**Crystals of space group P3m1: calculated density of states near the Fermi level and formation energy**

This table gathers calculated values of density of states near the Fermi level and formation energy for 16 crystals of space group P3m1. The calculations used LDA and were run in SIESTA. The mean atomic mass is not a calculated result but follows directly from the formula.

| crystal | DOS within 0.2 eV of the Fermi level (states/eV per atom) | formation energy (eV/atom) | mean atomic mass (u) |
|---|---|---|---|
| In2SbP | 0.05 | -0.0879 | 95.6 |
| GaIn2SbP2 | 0.09 | -0.1180 | 80.5 |
| Cd4As2S | 0.09 | -0.0279 | 90.2 |
| Ge5Sn2Pb | 0.10 | 0.1131 | 101.0 |
| GaInAsN | 0.10 | -0.2733 | 68.4 |
| Sn2TeSeS2 | 0.24 | -0.3468 | 84.7 |
| ZrHfTiN3 | 0.32 | -2.3846 | 59.9 |
| HfTaCrN3 | 0.36 | -1.6263 | 75.6 |
| Tl3CoAu | 0.41 | 0.3061 | 173.8 |
| CuPd2Sb | 0.44 | 0.1681 | 99.5 |
| SnTeSe | 0.51 | -0.2241 | 108.4 |
| TaWN2 | 0.72 | -0.9272 | 98.2 |
| TaReSeS3 | 0.76 | -0.8666 | 90.4 |
| ZrTaTeS3 | 0.76 | -1.2771 | 82.7 |
| CoNiCuIr | 1.16 | 0.1123 | 93.3 |
| InCoAgPd3 | 1.23 | -0.0752 | 100.1 |

Crystals with a higher mean atomic mass tend to have a higher formation energy as well. For SnTeSe and CoNiCuIr the pattern is reversed: SnTeSe leads in mean atomic mass (108.4 u against 93.3 u), yet its formation energy is lower (-0.2241 eV/atom against 0.1123 eV/atom). With almost equal mean atomic masses of 99.5 u and 98.2 u, CuPd2Sb and TaWN2 still differ clearly in formation energy: 0.1681 eV/atom against -0.9272 eV/atom. The formation energy is highest for Tl3CoAu (0.3061 eV/atom) and lowest for ZrHfTiN3 (-2.3846 eV/atom).